# Films with (100) faces: density of states near the Fermi level and work function

The unnamed code was used with r2SCAN+rVV10 for all entries. The table holds density of states near the Fermi level and work function. It covers 6 films with (100) faces. The structures came from an earlier relaxation. That relaxation used PBE.

```
crystal         crystal structure    film  DOS within 0.2 eV of the Fermi level (states/eV per atom)  work function (eV)
NiRu5(100)                 Pmn2_1   4.1 Å                                                       1.45               4.457
ZrNiRuSi2(100)              I-4m2   7.7 Å                                                       0.68               4.609
Co2NiSi6(100)              I4/mmm   3.8 Å                                                       0.48               4.837
HfSi(100)                    Pnma   6.9 Å                                                       0.41               2.907
GaCoAgO3(100)              Pmn2_1   4.0 Å                                                       0.26               4.176
ZnNiSn8(100)                 C222  12.9 Å                                                       0.46               4.313
```

The top value of the work function belongs to Co2NiSi6(100): 4.837 eV. The bottom value belongs to HfSi(100): 2.907 eV. The density of states near the Fermi level tends to follow the work function. Crystals whose work function is larger mostly have a density of states near the Fermi level that is higher. Not every pair fits. Co2NiSi6(100) has the larger work function, 4.837 eV compared with 4.457 eV for NiRu5(100). Its density of states near the Fermi level, 0.48 states/eV per atom, is lower than the 1.45 states/eV per atom of NiRu5(100).